Films that contain carbon: surface energy and mean nearest-neighbour distance

Table lists 10 films that contain carbon with surface energy and mean nearest-neighbour distance, calculated with MACE-MPA-0 in MACE.

| crystal | crystal structure | film | surface energy (J/m²) | mean nearest-neighbour distance (Å) |
|---|---|---|---|---|
| Ti2CN(11-20) | R-3m | 7.6 Å | 3.18 | 2.06 |
| HfTaC2(11-20) | R-3m | 4.8 Å | 3.11 | 2.19 |
| VC(11-20) | WC type | 8.4 Å | 3.07 | 2.04 |
| ZrNbC2(11-20) | R-3m | 6.4 Å | 2.82 | 2.14 |
| Nb2AlC(10-10) | P6_3/mmc | 10.8 Å | 2.56 | 2.31 |
| TiNbCN(11-20) | R3m | 9.3 Å | 2.47 | 2.09 |
| MoSi3C4(11-20) | P3m1 | 6.2 Å | 2.35 | 1.85 |
| Sc3RuC4(100) | Immm | 6.6 Å | 1.63 | 1.84 |
| ZrHf2CN2(001) | I4/mmm | 13.9 Å | 1.38 | 2.24 |
| ScAlTeC(11-20) | R3m | 3.8 Å | 0.17 | 2.22 |

In this set, mean nearest-neighbour distance does not follow surface energy in any clear way. Range of surface energy: from 0.17 J/m² for ScAlTeC(11-20) to 3.18 J/m² for Ti2CN(11-20).